### A table of density and volume per atom for crystals of space group I4/mmm

For 17 crystals of space group I4/mmm, the following table gives the density and volume per atom as calculated with PET-OMAD-S in UPET 0.3.1. We did not calculate the mean atomic mass. It is simply worked out from the chemical formula.

```
crystal    density (g/cm³)  mean atomic mass (u)  volume per atom (Å³)
Ti2VC3                5.33                    30                 9.487
Zr2BC2                6.19                    43                11.661
Na2PtH4               4.55                    35                12.784
Cu2Au                13.54                   108                13.250
V8Au                  8.34                    67                13.373
TaP2                  9.62                    81                13.978
TaAl2Cu               8.21                    75                15.082
TaWMo10              11.81                   110                15.521
Pt3Sb                17.79                   177                16.497
Ag8Au                11.76                   118                16.628
AgAu3                17.21                   175                16.857
Al3Sn                 4.39                    50                18.861
LaPd2Ge2              8.74                    99                18.892
Sr2HgN2               6.80                    81                19.720
Li2Mg                 1.07                    13                19.796
Zr2Pb3Se7             6.82                   113                27.526
Na                    1.05                    23                36.240
```

- Sorting by density leaves the volume per atom scattered without a clear pattern.
- The density of a crystal is its mean atomic mass divided by its volume per atom. With the mass in u and the volume in Å³, multiplying by 1.6605 gives the density in g/cm³.
- No crystal here goes above the volume per atom of Na, which is 36.240 Å³, or below that of Ti2VC3, which is 9.487 Å³.